Here we list 9 point defects in crystals that contain bromine together with their change in volume per atom, gap between filled and empty levels and distance to the site's neighbours. The values are results of r2SCAN calculations that we run in the unnamed code.

| crystal | crystal structure | defect | change in volume (%) | gap between filled and empty levels (eV) | mean distance to neighbours (Å) |
|---|---|---|---|---|---|
| K2Na3Br5 | I4/mmm | Rb-doped, cell of 50 atoms | 0.86 | 4.779 | 3.28 |
| KZn2BBr2O3 | R32 | Cd-doped, cell of 63 atoms | 1.07 | 4.140 | 2.17 |
| K2BrClO6 | R3m | I-doped, cell of 40 atoms | 1.60 | 4.107 | 1.81 |
| Pb2BrClF2 | P4mm | S-doped, cell of 24 atoms | 0.57 | 0.983 | 3.10 |
| SrHBr | P4/nmm | S-doped, cell of 48 atoms | −0.27 | 0.908 | 3.10 |
| Cs3Sb2Br9 | P-3m1 | Sn-doped, cell of 28 atoms | −0.92 | 0.129 | 2.78 |
| CsAuBr3 | I4/mmm | Se-doped, cell of 30 atoms | 0.40 | 0.000 | 2.35 |
| NaLiAu2I2Br4 | P1 | 16.7% Se | −2.37 | 0.000 | 2.67 |
| Cs2SeBr6 | Fm-3m | Ba-doped, cell of 36 atoms | −3.57 | 0.000 | 3.66 |

A mean gap between filled and empty levels of 4.342 eV holds for the 3 crystals that contain potassium, against 0.337 eV for the remaining ones. Crystals with a larger change in volume per atom mostly have a larger gap between filled and empty levels as well. The tendency does not hold for I-doped K2BrClO6 and Rb-doped K2Na3Br5. With 1.60 % against 0.86 %, I-doped K2BrClO6 has the larger change in volume per atom, yet its gap between filled and empty levels (4.107 eV) is smaller than that of Rb-doped K2Na3Br5 (4.779 eV).